**Films with (110) faces, calculated surface energy, ionisation energy, electron affinity and minimum direct gap**

Listed: surface energy, ionisation energy, electron affinity and minimum direct gap of 6 films with (110) faces. All values were calculated with PBEsol in Quantum ESPRESSO.

```
crystal           crystal structure    film  surface energy (J/m²)  ionisation energy (eV)  electron affinity (eV)  minimum direct gap (eV)
Na3Li3I2Cl4(110)               P2/m   3.5 Å                   0.31                   6.251                     2.5                      3.8
NaPN2(110)                    I-42d   7.0 Å                   1.52                   5.226                     2.3                      3.0
AgGaS2(110)                   I-42d   8.0 Å                   0.43                   5.967                     4.2                      1.8
GaAlN2(110)                  P4/mmm  14.5 Å                   1.22                   4.403                     3.7                      1.4
CdSnAs2(110)                  I-42d   4.3 Å                   0.47                   5.279                     4.2                      1.1
NiS2(110)                      Pa-3   3.9 Å                   0.74                   5.480                     5.3                      0.2
```

Where the ionisation energy is higher, the surface energy is mostly lower. Against the tendency, the surface energy of NaPN2(110) is higher than that of GaAlN2(110) (1.52 J/m² against 1.22 J/m²), although NaPN2(110) has the higher ionisation energy (5.226 eV against 4.403 eV). The ionisation energy ranges from 4.403 eV for GaAlN2(110) to 6.251 eV for Na3Li3I2Cl4(110).